Calculations with AM05 in VASP gave the band gap and formation energy of 9 crystals that contain gallium, which are listed here. No calculation is involved in the mean atomic mass, which is determined by the formula.

| crystal | structure | band gap (eV) | mean atomic mass (u) | formation energy (eV/atom) |
|---|---|---|---|---|
| CaZn2Ga2 | P4/nmm | 0.00 | 62.06 | −0.34 |
| Al3GaSb2As2 | R3m | 0.00 | 68.00 | −0.19 |
| Ga12Mo | Im-3 | 0.00 | 71.74 | −0.09 |
| Al2GaB3Sb6 | P3m1 | 0.00 | 73.89 | 0.33 |
| Ga2GeS | I-42d | 0.70 | 61.03 | −0.27 |
| Ga3CuP2S2 | P-4m2 | 0.76 | 49.85 | −0.47 |
| Al2Ga2InP5 | Imm2 | 1.39 | 46.31 | −0.41 |
| KGaTe2 | I-42d | 1.43 | 91.01 | −0.64 |
| Ga2CdSe4 | I-4 | 1.44 | 81.11 | −0.61 |

As a rule, though with exceptions, the crystals with a larger band gap have a lower formation energy. Ga2GeS and CaZn2Ga2 run against this tendency: Ga2GeS has the larger band gap (0.70 eV against 0.00 eV), yet its formation energy is higher (−0.27 eV/atom against −0.34 eV/atom).